## Volume per atom and density of crystals of space group Cmcm

For 9 crystals of space group Cmcm, the volume per atom and density were computed at the LDA level in VASP and are listed here. The mean atomic mass needed no calculation beyond the formula.

<table>
<tr><th>crystal</th><th>volume per atom (Å³)</th><th>density (g/cm³)</th><th>mean atomic mass (u)</th></tr>
<tr><td>Si</td><td>21.18</td><td>2.20</td><td>28.1</td></tr>
<tr><td>ScSi</td><td>17.21</td><td>3.52</td><td>36.5</td></tr>
<tr><td>TiSi2</td><td>13.62</td><td>4.23</td><td>34.7</td></tr>
<tr><td>YSi</td><td>20.59</td><td>4.72</td><td>58.5</td></tr>
<tr><td>ZrSi2</td><td>16.05</td><td>5.08</td><td>49.1</td></tr>
<tr><td>SnS</td><td>22.38</td><td>5.59</td><td>75.4</td></tr>
<tr><td>AgCl</td><td>18.36</td><td>6.48</td><td>71.7</td></tr>
<tr><td>HfSi2</td><td>15.58</td><td>8.34</td><td>78.2</td></tr>
<tr><td>HgTe</td><td>27.08</td><td>10.06</td><td>164.1</td></tr>
</table>

The density ranged from 2.20 g/cm³ for Si to 10.06 g/cm³ for HgTe. In most cases, the crystals with the higher density also showed the higher mean atomic mass.

The trend did not hold for TiSi2 and ScSi: TiSi2 had the higher density (4.23 g/cm³, against 3.52 g/cm³ for ScSi), but its mean atomic mass, 34.7 u, was lower than that of ScSi, 36.5 u. ScSi came out less dense than TiSi2 despite its heavier atoms. The reason was its larger volume per atom, 17.21 Å³ compared with 13.62 Å³. In the series TiSi2 4.23 g/cm³, ZrSi2 5.08 g/cm³, HfSi2 8.34 g/cm³, where one element moved down its group, the density increased at every step.

LDA usually gives volumes slightly smaller than measured, and so densities slightly too high.